The following 14 point defects in crystals that contain nitrogen were calculated with PBE in CP2K 2026.2. The table gives their density of states near the Fermi level and distance to the site's neighbours.

```
crystal     crystal structure                                           defect  DOS within 0.4 eV of the Fermi level (states/eV per atom)  mean distance to neighbours (Å)
Zr2N                 P4_2/mnm                       Sn-doped, cell of 24 atoms                                                      0.524                             2.56
ZrHf5N6                  P2/m                                          8.33% C                                                      0.287                             2.26
ScN                    I4/mmm  25% Sr, +1.6% biaxial strain in the (001) plane                                                      0.277                             2.38
AlTlNi6N2              P4/mmm                                         16.7% Zn                                                      0.632                             2.08
Ti5C2N3                I4/mmm                                           20% Hf                                                      0.329                             2.21
TiTaNb4N6                P3m1                                          16.7% C                                                      0.368                             2.20
Hf3Ti2N5                 Immm                                            10% C                                                      0.351                             2.16
VN                  NiAs type                                            25% O                                                      0.560                             2.12
TaWN2                    Pmm2                                          16.7% C                                                      0.312                             2.20
HfTiN2                 P4/mmm                                            25% P                                                      0.502                             2.36
TiNbN2                   P3m1                                            25% C                                                      0.675                             2.03
HfTi3N4                P4/mmm                                          6.25% C                                                      0.398                             2.11
HfAlN                  Pmn2_1                                          12.5% C                                                      0.200                             2.01
AlIn5Sb4N2                 Pm                                           10% Ge                                                      0.233                             1.96
```

The distance to the site's neighbours ranges from 1.96 Å for AlIn5Sb4N2 with 10% Ge to 2.56 Å for Sn-doped Zr2N. The data give no clear connection between distance to the site's neighbours and density of states near the Fermi level.